For 7 crystals of space group Ima2 that contain nitrogen we calculated the lattice parameter b and mean nearest-neighbour distance with MACE-MPA-0, using MACE 0.3.16. The results are collected in the table below. The mean atomic mass given in the table is derived from the composition alone and is not a result of the calculations.

\begin{tabular}{lrrr}
\hline
crystal & b (Å) & mean atomic mass (u) & mean nearest-neighbour distance (Å) \\
\hline
Ga4AsP2N & 7.533 & 53.72 & 2.20 \\
Ga2PN & 7.202 & 46.11 & 2.09 \\
Ta2NbN3 & 8.903 & 82.80 & 2.06 \\
MgSnN2 & 8.162 & 42.76 & 2.04 \\
Al2PN & 7.055 & 24.74 & 2.03 \\
GeSnN2 & 7.811 & 54.84 & 1.98 \\
GaAlN2 & 6.320 & 31.18 & 1.92 \\
\hline
\end{tabular}

A higher mean atomic mass is, on the whole, accompanied by a larger lattice parameter b. The comparison of Ga4AsP2N with MgSnN2 runs counter to this trend. Although Ga4AsP2N has the higher mean atomic mass of the two (53.72 u against 42.76 u), its lattice parameter b is smaller (7.533 Å against 8.162 Å).

The largest lattice parameter b in the table is that of Ta2NbN3 (8.903 Å), and the smallest is that of GaAlN2 (6.320 Å). Averaged over the 3 crystals that contain gallium, the lattice parameter b is 7.018 Å. For the other crystals the mean is 7.983 Å.